For 20 crystals of space group Cm that contain sulfur, the Young's modulus, bulk modulus and transverse speed of sound were calculated with PBEsol using VASP. The results are given in the table below.

```
crystal	Young's modulus (GPa)	bulk modulus (GPa)	transverse speed of sound (km/s)
Zn5SeS4	87	76.0	2.73
Zn3CdS4	74	72.5	2.52
Be6Te5S	107	64.6	3.00
CdHg3S4	44	60.1	1.53
Cd2SeS	43	56.4	1.73
Cd4TeS3	43	53.9	1.74
CaMg2CdS4	32	52.4	2.04
Mg4TeS3	41	49.9	2.37
Sn3TeSeS	75	49.5	2.21
Na2In2SeS3	73	48.5	2.59
Na2In2Se3S	66	43.9	2.31
Mg2TeS	35	42.0	2.03
Mg4Te3S	33	39.0	1.85
Na2ZnSnSe3S	30	33.9	1.62
Ag2HgSiTe3S	31	33.7	1.36
Ga2Se2S	53	33.6	2.13
Na2MgSnSe3S	16	31.2	1.32
Li2HgSiTe3S	32	30.8	1.54
Ga4Te2Se3S	42	24.6	1.87
In2Se2S	32	24.3	1.58
```

Of the crystals in the table, Zn5SeS4 had the highest bulk modulus (76.0 GPa) and In2Se2S the lowest bulk modulus (24.3 GPa). A tendency was seen for the bulk modulus to be higher in crystals with a higher Young's modulus. Compared with CaMg2CdS4, Ga2Se2S had a higher Young's modulus (53 GPa against 32 GPa) but a lower bulk modulus (33.6 GPa against 52.4 GPa), contrary to the trend. Averaged over the 3 crystals that contain zinc, the bulk modulus was 60.8 GPa, whereas the average over the rest was 43.4 GPa.